Table of volume per atom and density: crystals that contain oxygen

I ran SevenNet-l3i5 calculations in SevenNet 0.13.0 for 7 crystals that contain oxygen and collected their volume per atom and density in the table below. The mean atomic mass column comes straight from the formula, not from the calculations.

| crystal | structure | volume per atom (Å³) | density (g/cm³) | mean atomic mass (u) |
|---|---|---|---|---|
| AlBO3 | R-3c | 8.144 | 3.498 | 17 |
| Mg3ZnO4 | C2/m | 9.787 | 4.290 | 25 |
| MgIn2O4 | spinel | 13.284 | 5.678 | 45 |
| BaSrZrTiO6 | F-43m | 13.839 | 5.520 | 46 |
| Zr2HfO6 | I4/mmm | 11.224 | 7.511 | 51 |
| TeO2 | P2_12_12_1 | 16.762 | 5.270 | 53 |
| SiPbO3 | cubic perovskite | 10.528 | 8.936 | 57 |

Sorting by density roughly sorts by mean atomic mass too, since higher densities tend to come with higher mean atomic masses. I note MgIn2O4 against TeO2 as an exception: the density is 5.678 g/cm³ vs. 5.270 g/cm³, so the density of MgIn2O4 is higher, while its mean atomic mass, 45 u, is lower than the 53 u I get for TeO2. I checked why TeO2 falls behind MgIn2O4 in density when its atoms are heavier. The volume per atom is 16.762 Å³ for TeO2 and 13.284 Å³ for MgIn2O4, and density is mass over volume per atom, so the extra room settles it.